We calculated the mean nearest-neighbour distance, formation energy and density of 8 crystals that contain germanium. The method was SevenNet-l3i5, and the program was SevenNet. The results are in the table. No calculation was needed for the mean atomic mass. The formula fixed it.

| crystal | mean atomic mass (u) | mean nearest-neighbour distance (Å) | formation energy (eV/atom) | density (g/cm³) |
|---|---|---|---|---|
| HfSiGe2O8 (P3) | 40.0 | 1.71 | −2.31 | 3.33 |
| ZnCuGe2O6 (R3) | 37.0 | 1.92 | −1.33 | 6.01 |
| MoGeSnC (P3m1) | 74.8 | 2.18 | 0.71 | 6.64 |
| CoIrSi2Ge2 (R-3m) | 75.4 | 2.37 | −0.30 | 8.30 |
| MnGe (P2_13) | 63.8 | 2.43 | −0.16 | 7.87 |
| W2Si3Ge (Amm2) | 87.4 | 2.64 | −0.25 | 10.27 |
| VGeSn (Fdd2) | 80.8 | 2.68 | 0.09 | 7.52 |
| Sc2Ge2Te4S (Cm) | 86.4 | 2.70 | −0.73 | 5.07 |

A larger mean nearest-neighbour distance generally went with a higher mean atomic mass. This was a tendency, not a strict rule. The tendency failed for ZnCuGe2O6 and HfSiGe2O8. ZnCuGe2O6 had a larger mean nearest-neighbour distance (1.92 Å against 1.71 Å). But its mean atomic mass of 37.0 u was lower than the 40.0 u of HfSiGe2O8.